Calculated density of states near the Fermi level, mean nearest-neighbour distance and density of crystals that contain rhodium

Each of the 6 crystals that contain rhodium below was calculated with PW91 in Quantum ESPRESSO, and the table gives the resulting density of states near the Fermi level, mean nearest-neighbour distance and density.

```
crystal            DOS within 0.2 eV of the Fermi level (states/eV per atom)  mean nearest-neighbour distance (Å)  density (g/cm³)
LiRh2Si2 (P4/mbm)                                                        0.2                                2.509              6.5
Li2AlRh (F-43m)                                                          0.3                                2.600              4.4
Li2GaRh (F-43m)                                                          0.3                                2.598              5.7
LaRhSi3 (I4mm)                                                           0.4                                2.549              5.9
Li2InRh (F-43m)                                                          0.4                                2.737              6.1
InRh (CsCl type)                                                         0.6                                2.800             10.7
```

The mean nearest-neighbour distance ranges from 2.509 Å for LiRh2Si2 up to 2.800 Å for InRh. As a tendency, the crystals with the higher densities of states near the Fermi level are also those with the larger mean nearest-neighbour distances, with some exceptions. One case against the tendency: LaRhSi3 has a density of states near the Fermi level of 0.4 states/eV per atom and Li2AlRh one of 0.3 states/eV per atom, but the mean nearest-neighbour distance of LaRhSi3 (2.549 Å) is smaller than that of Li2AlRh (2.600 Å). The series Li2AlRh 2.600 Å, Li2GaRh 2.598 Å, Li2InRh 2.737 Å differs in one element only, taken from successive rows of one group. The mean nearest-neighbour distance shows no steady trend.